### Crystals of space group R3m that contain nitrogen: Poisson's ratio, estimated Vickers hardness, longitudinal speed of sound and volume per atom

For 11 crystals of space group R3m that contain nitrogen, Poisson's ratio, estimated Vickers hardness, longitudinal speed of sound and volume per atom were calculated with PET-OMat-S using UPET. The results are listed below.

| crystal | Poisson's ratio | estimated Vickers hardness (GPa) | longitudinal speed of sound (km/s) | volume per atom (Å³) |
|---|---|---|---|---|
| AlGa4P4N | 0.2662 | 7.1 | 6.11 | 18.7 |
| AlIn6As2N5 | 0.3597 | 4.1 | 4.53 | 18.4 |
| Ga3In4N7 | 0.2822 | 10.2 | 5.90 | 14.2 |
| Ga5AsN4 | 0.2819 | 9.5 | 5.97 | 13.6 |
| Al2GaIn2N5 | 0.2644 | 12.7 | 6.95 | 13.0 |
| Ge2SnN4 | 0.2303 | 18.4 | 7.23 | 11.4 |
| Al3Ga4N7 | 0.2353 | 17.2 | 8.27 | 11.3 |
| Al5Ga2N7 | 0.2353 | 17.9 | 9.21 | 11.0 |
| Al2GaB2N5 | 0.2880 | 16.6 | 9.65 | 9.0 |
| B2PN | 0.1632 | 28.3 | 12.18 | 8.8 |
| GaBN2 | 0.2730 | 18.3 | 8.71 | 8.8 |

Estimated Vickers hardness and Poisson's ratio tend to move in opposite directions: where estimated Vickers hardness is higher, Poisson's ratio is usually lower. Al2GaB2N5 and AlGa4P4N run against this tendency. Al2GaB2N5 has the higher estimated Vickers hardness, 16.6 GPa against 7.1 GPa, yet its Poisson's ratio is higher: 0.2880 against 0.2662.